Crystals with the rock-salt structure: static permittivity and mean nearest-neighbour distance

The table lists static permittivity and mean nearest-neighbour distance for 6 crystals with the rock-salt structure, calculated with r2SCAN+D3(BJ)-ATM in the unnamed code.

```
crystal  static relative permittivity  mean nearest-neighbour distance (Å)
LiCl                               11                                2.537
KF                                  5                                2.646
MgO                                 9                                2.096
LiF                                 8                                1.985
NaH                                 8                                2.376
NaF                                 5                                2.286
```

The mean static permittivity is 6 for the 3 crystals that contain fluorine and 9 for the remainder. The static permittivity varies without clear regard to the mean nearest-neighbour distance.